Calculated gap between filled and empty levels and defect formation energy of point defects in crystals that contain aluminium

Calculated values of the gap between filled and empty levels and defect formation energy are reported here for 13 point defects in crystals that contain aluminium. All calculations were carried out in VASP at the PBE level.

```
crystal     crystal structure                                                       defect  gap between filled and empty levels (eV)  defect formation energy (eV)
Al3InN4                    Pm                          Al-on-In antisite, cell of 32 atoms                                      2.34                         -3.41
Al2GaIn3P6              P-4m2                          In-on-Al antisite, cell of 24 atoms                                      1.20                          0.81
AlInAsP                   R3m                          As-on-In antisite, cell of 28 atoms                                      0.59                          1.28
Al5Sb2As2P                 Cm  Sb-on-Al antisite (next to 3 As and 1 Sb), cell of 30 atoms                                      0.24                          2.20
AlInSbP                  Pmm2                          Al-on-In antisite, cell of 32 atoms                                      0.18                         -0.39
Al2AsP                  P-4m2                           P-on-Al antisite, cell of 32 atoms                                      0.05                          2.79
Al4SbAsP2                 R3m   P-on-Al antisite (next to 1 As and 3 Sb), cell of 32 atoms                                      0.02                          1.52
YAl2GaN4                 P3m1          N vacancy (next to 3 Al and 1 Ga), cell of 31 atoms                                      0.00                          4.67
Al2In3As5                  Cm                   As vacancy (site 1 of 5), cell of 29 atoms                                      0.00                          2.67
GaAlN2                   R-3m                                  N vacancy, cell of 27 atoms                                      0.00                          3.75
NbAlPb2O6              P4/mmm                            Al interstitial, cell of 31 atoms                                      0.00                          2.95
Al3As2P                  C222                   As vacancy (site 2 of 3), cell of 23 atoms                                      0.00                          3.90
AlGaInSb3                P3m1                          In-on-Al antisite, cell of 24 atoms                                      0.00                          0.10
```

The mean gap between filled and empty levels is 0.72 eV for the 6 crystals that contain indium and 0.04 eV for all others. Crystals with a higher defect formation energy tend to have a smaller gap between filled and empty levels. One exception is given by the P-on-Al antisite in Al2AsP, whose defect formation energy (2.79 eV) is higher than that of the In-on-Al antisite in AlGaInSb3 (0.10 eV) while its gap between filled and empty levels (0.05 eV) is larger than that of the In-on-Al antisite in AlGaInSb3 (0.00 eV).